The table below lists the work function and density of states near the Fermi level of 19 films with (11-20) faces, calculated with LDA in VASP. The calculations were performed on crystal structures that had first been relaxed with PBEsol.

```
crystal          crystal structure                    film  work function (eV)  DOS within 0.2 eV of the Fermi level (states/eV per atom)
CrPtTe2(11-20)               P-3m1                   6.2 Å                 4.8                                                       0.69
Sr2N(11-20)                   R-3m                   9.5 Å                 2.4                                                       0.40
Si7Pb(11-20)                   R3m                   9.9 Å                 4.7                                                       0.27
TaWC(11-20)                   P3m1                   7.7 Å                 4.3                                                       0.75
Mo5Ge2C3(11-20)                  –  7 Å, Ge at the surface                 4.9                                                       0.61
SiGeC(11-20)                  P3m1                   9.9 Å                 4.6                                                       0.26
CoPdO2(11-20)                 R-3m                   5.6 Å                 5.1                                                       0.76
Si2GeC(11-20)                 P3m1                   8.5 Å                 4.5                                                       0.18
SrAl2(11-20)                P6/mmm                  11.6 Å                 3.9                                                       0.82
Ba2Ag2CS(11-20)              P-6m2                   4.3 Å                 2.8                                                       0.72
SnGeSiC(11-20)                P3m1                   5.6 Å                 5.2                                                       0.36
CoNiSbAs(11-20)               P3m1                   7.4 Å                 5.0                                                       0.78
CoNi(11-20)                WC type                   7.4 Å                 4.8                                                       1.48
MgPb2(11-20)                 P-6m2                   6.9 Å                 3.8                                                       0.42
WN(11-20)                  WC type                  11.4 Å                 4.7                                                       0.52
Ni(11-20)                      hcp                   6.1 Å                 5.0                                                       1.90
Mo5Si2C3(11-20)                  –  7 Å, Si at the surface                 5.0                                                       0.60
Si3Ge2C(11-20)                P3m1                   7.3 Å                 4.9                                                       0.23
MoN(11-20)                 WC type                   5.7 Å                 4.7                                                       0.48
```

There is no evident relation in this table between the work function of a crystal and its density of states near the Fermi level. A mean density of states near the Fermi level of 1.39 states/eV per atom is found for the 3 crystals that contain nickel, compared with 0.50 states/eV per atom for the rest of the table.